We calculated the formation energy, mean nearest-neighbour distance and density of 7 crystals that contain vanadium. The method was PBEsol, and the program was the unnamed code. The results are in the table. The mean atomic mass was not a result of the calculations. It followed from the formula.

```
crystal	structure	formation energy (eV/atom)	mean nearest-neighbour distance (Å)	density (g/cm³)	mean atomic mass (u)
V2O5	I4/mmm	-2.1451	1.77	2.8	25.98
Sc2TaVO8	I-4	-3.0654	1.87	5.9	37.48
VCrN2	I4mm	-0.5678	1.92	5.4	32.74
VWO4	Cmmm	-2.2191	1.94	8.0	49.80
Ba2VMnO6	Pmm2	-2.5626	2.05	6.6	47.65
VPb2AsO6	P4/mmm	-1.4927	2.10	8.9	63.63
Ti3VSi4	Pmmm	-0.5530	2.56	4.6	38.36
```

Density and mean atomic mass tended to rise together. A higher density usually came with a higher mean atomic mass. Sc2TaVO8 went against this. Its density was higher than that of Ti3VSi4 (5.9 g/cm³ against 4.6 g/cm³). Yet its mean atomic mass was lower: 37.48 u against 38.36 u. Ti3VSi4 was less dense than Sc2TaVO8. This held even though its atoms were heavier. They occupied more space: 13.76 Å³ per atom compared with 10.54 Å³. With density equal to mean atomic mass over volume per atom, that was enough.